### Computed band gap, electron affinity and ionisation energy for a set of films that contain zinc

I calculated the band gap, electron affinity and ionisation energy of 12 films that contain zinc with PBEsol, using CP2K, and the values are collected below. The crystal structures had been relaxed with r2SCAN before these calculations.

| crystal | crystal structure | film | band gap (eV) | electron affinity (eV) | ionisation energy (eV) |
|---|---|---|---|---|---|
| InGaZnO4(11-20) | R3m | 8.3 Å | 1.30 | 4.799 | 6.10 |
| Zn2CdO3(110) | I4/mmm | 4.5 Å | 0.34 | 4.779 | 5.12 |
| MgZn2O3(010) | Imm2 | 9.7 Å | 1.66 | 4.595 | 6.26 |
| ZnSe(10-10) | P6_3mc | 3.5 Å | 2.08 | 3.804 | 5.88 |
| Zn3TeSeS(100) | Imm2 | 6.1 Å | 1.44 | 3.791 | 5.23 |
| MgZnO2(11-20) | P3m1 | 4.9 Å | 2.15 | 3.598 | 5.75 |
| Zn4SeS3(11-20) | P3m1 | 5.7 Å | 2.58 | 3.577 | 6.16 |
| CaZn2P2(11-20) | P-3m1 | 6.0 Å | 0.77 | 3.572 | 4.34 |
| Zn3SeS2(11-20) | P3m1 | 3.9 Å | 2.71 | 3.325 | 6.04 |
| MgZn4S5(11-20) | R3m | 3.9 Å | 3.05 | 3.281 | 6.33 |
| ZnSi2SnO6(001) | C2/c | 10.2 Å | 2.82 | 3.208 | 6.03 |
| MgZnTe2(11-20) | P3m1 | 4.4 Å | 2.90 | 2.981 | 5.88 |

As a tendency, the crystals whose electron affinity is larger have a smaller band gap. One exception is ZnSe(10-10): its electron affinity is larger than that of CaZn2P2(11-20) (3.804 eV against 3.572 eV), yet its band gap is larger (2.08 eV against 0.77 eV).

Zn4SeS3(11-20) and CaZn2P2(11-20) have nearly the same electron affinity (3.577 eV and 3.572 eV) but clearly different band gaps (2.58 eV and 0.77 eV). For the 5 crystals that contain oxygen, the electron affinity averages 4.196 eV, while the others average 3.476 eV.